**On the effective electron mass, volume per atom and minimum direct gap of crystals that contain chlorine**

Calculations with HSE06+D3 in VASP provide the effective electron mass, volume per atom and minimum direct gap of 10 crystals that contain chlorine, which are set out in the table below.

```
crystal     structure  electron mass (mₑ)  volume per atom (Å³)  minimum direct gap (eV)
SiH9C3Cl       P2_1/m                 0.5                 11.18                    7.242
H5SeC9ClO         P-1                 5.0                 11.81                    1.921
SnH9C3Cl       P2_1/m                 0.6                 12.10                    6.058
HC4NCl            P-1                 5.9                 13.16                    2.388
HgH4C3NCl2        P-1                 1.9                 14.39                    4.263
C4S3Cl4           P-1                 1.7                 22.63                    3.333
MgCl2            R-3m                 0.4                 22.87                    7.050
AsCl5            C2/m                 0.6                 28.48                    2.316
HgCl           I4/mmm                 0.6                 28.78                    4.132
GeCl3             R-3                 1.5                 33.04                    4.885
```

Broadly speaking, the effective electron mass falls as the minimum direct gap rises in this set, so that crystals with a larger minimum direct gap mostly show a smaller effective electron mass. HgH4C3NCl2 runs against this tendency: its minimum direct gap of 4.263 eV is larger than that of AsCl5 (2.316 eV), yet its effective electron mass, 1.9 mₑ, is larger than the 0.6 mₑ found for AsCl5. The largest minimum direct gap in the table is found for SiH9C3Cl, namely 7.242 eV, and the smallest for H5SeC9ClO, namely 1.921 eV.